Here we have 10 crystals of space group Cmc2_1. Their lattice parameter c, mean nearest-neighbour distance and density were computed with CHGNet 0.3.0, using the chgnet package.

```
crystal	c (Å)	mean nearest-neighbour distance (Å)	density (g/cm³)
WP2	5.1729	2.31	9.032
MgCd2O3	4.7893	2.13	5.665
LaTaN2F2	6.2315	2.10	7.019
SrMgF4	5.6922	2.07	3.732
LaTaO4	5.6754	2.04	7.530
GaB2P3	5.6235	2.02	3.551
Al3PN2	5.2764	1.99	2.912
ScTaO4	5.2433	1.97	6.153
AlGaInN3	5.3170	1.95	5.572
NaSi2N3	4.9317	1.84	3.100
```

Of all entries, LaTaN2F2 has the largest lattice parameter c, at 6.2315 Å, and MgCd2O3 the smallest, at 4.7893 Å. The density and the lattice parameter c appear to vary independently across this table. The 3 crystals that contain tantalum have a mean lattice parameter c of 5.7167 Å, and the others one of 5.2576 Å.